The table lists 16 films that contain potassium. For each one it gives the ionisation energy, mean nearest-neighbour distance, electron affinity and surface energy. All values were calculated with PBEsol in VASP 6.6.1.

| crystal | crystal structure | film | ionisation energy (eV) | mean nearest-neighbour distance (Å) | electron affinity (eV) | surface energy (J/m²) |
|---|---|---|---|---|---|---|
| KCSN(010) | Pbcm | 9.9 Å | 5.97 | 1.70 | 1.8 | 0.183 |
| KBrO4(001) | I4_1/a | 13.0 Å | 7.63 | 1.84 | 4.4 | 0.110 |
| KTi2AlO6(110) | Amm2 | 6.4 Å | 3.93 | 1.84 | 3.4 | 1.127 |
| KScO2(11-20) | R-3m | 9.6 Å | 3.81 | 2.18 | 1.1 | 1.031 |
| KCu3S2(100) | C2/m | 13.2 Å | 3.41 | 2.34 | 3.2 | 0.502 |
| KGdO2(11-20) | R-3m | 5.2 Å | 3.07 | 2.35 | 1.6 | 1.216 |
| K3SbS4(001) | I-43m | 11.5 Å | 5.79 | 2.65 | 3.6 | 0.247 |
| KInS2(11-20) | R-3m | 5.8 Å | 4.58 | 2.65 | 2.9 | 0.422 |
| K4HgP2(11-20) | R-3m | 14.0 Å | 2.80 | 2.84 | 2.2 | 0.311 |
| K3Na2Cl5(100) | Immm | 6.2 Å | 5.70 | 2.86 | 1.7 | 0.309 |
| KHgSe(001) | C2/m | 21.7 Å | 3.27 | 2.93 | 2.5 | 0.150 |
| K4NaCl5(010) | Immm | 9.2 Å | 6.25 | 3.01 | 1.3 | 0.125 |
| KCl(001) | rock salt | 15.6 Å | 6.24 | 3.11 | 1.2 | 0.131 |
| K2BrCl(11-20) | R-3m | 6.8 Å | 5.52 | 3.12 | 1.6 | 0.259 |
| KMgBi(100) | P4/nmm | 12.2 Å | 3.59 | 3.13 | 3.2 | 0.439 |
| KI(001) | rock salt | 10.5 Å | 5.70 | 3.48 | 1.7 | 0.096 |

As a rule, a higher surface energy comes with a lower ionisation energy. There may be exceptions. Take KTi2AlO6(110) and K4HgP2(11-20). The surface energy of KTi2AlO6(110) is higher (1.127 J/m² vs. 0.311 J/m²), but its ionisation energy is higher (3.93 eV vs. 2.80 eV). This goes against the trend. Compare KInS2(11-20) with KHgSe(001) as well. The surface energy is 0.422 J/m² for KInS2(11-20) and 0.150 J/m² for KHgSe(001). So KInS2(11-20) has the higher surface energy. But the ionisation energy of KInS2(11-20) (4.58 eV) is higher than that of KHgSe(001) (3.27 eV). This is a further exception. 4 crystals in the table contain chlorine. Their mean ionisation energy is 5.93 eV. For the others, the mean is 4.46 eV.